Computed density and volume per atom in crystals of space group I4_1/amd

For this exercise I calculated the density and volume per atom of 6 crystals of space group I4_1/amd with r2SCAN, running the unnamed code, and collected the results in the table below. The formula alone fixes the mean atomic mass, so this column does not depend on the calculations.

| crystal | density (g/cm³) | volume per atom (Å³) | mean atomic mass (u) |
|---|---|---|---|
| Ir | 20.1 | 15.905 | 192 |
| Rb | 1.5 | 92.659 | 85 |
| Ga | 6.2 | 18.686 | 70 |
| Fe | 7.1 | 13.091 | 56 |
| V | 6.2 | 13.701 | 51 |
| C | 3.5 | 5.641 | 12 |

The largest volume per atom in the table belongs to Rb (92.659 Å³), the smallest to C (5.641 Å³). I see a tendency for mean atomic mass and volume per atom to go up together, with some exceptions. Among the exceptions I count Ir and Rb. Here the crystal with the higher mean atomic mass, Ir (192 u against 85 u), has the smaller volume per atom (15.905 Å³ against 92.659 Å³).